### Calculated electron affinity and band gap of films that contain selenium

The table below lists the electron affinity and band gap of 8 films that contain selenium. I calculate all values with RPBE in GPAW 26.7.0. Before these calculations, PBE serves to relax the crystal structures.

| crystal | crystal structure | film | electron affinity (eV) | band gap (eV) |
|---|---|---|---|---|
| ZrSnSe4(110) | Imma | 10.9 Å | 5.07 | 0.601 |
| HgSe(110) | zinc blende | 4.4 Å | 3.87 | 1.343 |
| Ge3TeSeS(010) | Cm | 4.0 Å | 3.81 | 1.120 |
| InCuSeS(11-20) | R3m | 4.0 Å | 3.61 | 1.500 |
| Ge2Sn2Te3Se(010) | Cm | 4.3 Å | 3.57 | 0.849 |
| Pb2TeSe(11-20) | R-3m | 4.5 Å | 3.13 | 1.413 |
| Zn2SeS(11-20) | P3m1 | 3.9 Å | 3.12 | 2.959 |
| Cs3Na6B3Se2O7(100) | – | 9 Å, Se at the surface | 1.53 | 1.652 |

ZrSnSe4(110) has the largest electron affinity in the table, 5.07 eV, and Cs3Na6B3Se2O7(100) the smallest, 1.53 eV. The band gap and the electron affinity mostly run against each other. A larger band gap usually comes with a smaller electron affinity. Against this tendency, HgSe(110) has a larger band gap than Ge2Sn2Te3Se(010) (1.343 eV against 0.849 eV) and yet a larger electron affinity (3.87 eV against 3.57 eV).